**Crystals of two elements: mean nearest-neighbour distance, formation energy and density**

Using ABINIT with PBE, the mean nearest-neighbour distance, formation energy and density were calculated for 11 crystals of two elements. The table below shows what came out. Unlike the other columns, the mean atomic mass needs no calculation of this kind. We can work it out from the formula alone.

| crystal | structure | mean nearest-neighbour distance (Å) | formation energy (eV/atom) | mean atomic mass (u) | density (g/cm³) |
|---|---|---|---|---|---|
| InBr | CsCl type | 3.468 | -0.7058 | 97.36 | 5.034 |
| YAg3 | Fm-3m | 3.002 | -0.2375 | 103.13 | 8.227 |
| YNb | Cm | 2.905 | 0.2954 | 90.91 | 6.123 |
| AlAg | WC type | 2.807 | -0.0508 | 67.43 | 6.618 |
| WMo2 | Fmmm | 2.742 | -0.0055 | 125.25 | 13.057 |
| CaGe2 | R-3m | 2.729 | -0.4850 | 61.78 | 4.272 |
| Mg3As2 | Pn-3m | 2.693 | -0.4624 | 44.55 | 3.074 |
| ZnS | P6_3mc | 2.357 | -0.8188 | 48.72 | 4.013 |
| NbN | rock salt | 2.211 | -0.9848 | 53.46 | 8.209 |
| VN | WC type | 2.063 | -1.1968 | 32.47 | 6.263 |
| TiC | zinc blende | 2.048 | -0.2303 | 29.94 | 3.758 |

Comparing any two crystals in the table, the one with the higher mean atomic mass will usually have the larger mean nearest-neighbour distance too. This is a general pattern rather than a rule without exceptions. We can see an exception when we compare WMo2 with InBr. WMo2 has the higher mean atomic mass (125.25 u against 97.36 u), and yet its mean nearest-neighbour distance of 2.742 Å is smaller than the 3.468 Å of InBr. Of all the crystals in the table, InBr has the largest mean nearest-neighbour distance, at 3.468 Å, and TiC has the smallest mean nearest-neighbour distance, at 2.048 Å.